## Table of band gaps for crystals of three elements

Using Elk 10.4.9 with LDA, we computed band gaps for 11 crystals of three elements. The values follow. Structures were relaxed beforehand with PBE+D3(BJ). The column of mean atomic mass needs no calculation, since the formula fixes it.

```
crystal    structure  band gap (eV)  mean atomic mass (u)
BeBrCl          Ima2          5.412                    41
SiSeS           P3m1          0.485                    46
Al2TeSe          R3m          0.741                    65
Zr2Br5Cl3         P1          2.695                    69
CuAgBr2        P-4m2          0.541                    83
Zn2AsI          P3m1          0.146                    83
NbSbCl          P3m1          0.000                    83
MoTeS         P6_3mc          0.321                    85
Mo2TeSe3        P3m1          0.529                    93
ReAsF          P-6m2          0.000                    93
Pt2Se3S         P2/m          0.000                   110
```

Crystals whose band gap is larger tend to have a lower mean atomic mass. This does not hold for Mo2TeSe3 and NbSbCl. Although Mo2TeSe3 has the larger band gap (0.529 eV against 0.000 eV), its mean atomic mass of 93 u is higher than the 83 u of NbSbCl. Compared with SiSeS, Zr2Br5Cl3 too has a larger band gap (2.695 eV to 0.485 eV) and yet a higher mean atomic mass (69 u to 46 u). Averaged over the 3 crystals that contain bromine, the band gap is 2.883 eV. For the rest it is 0.278 eV.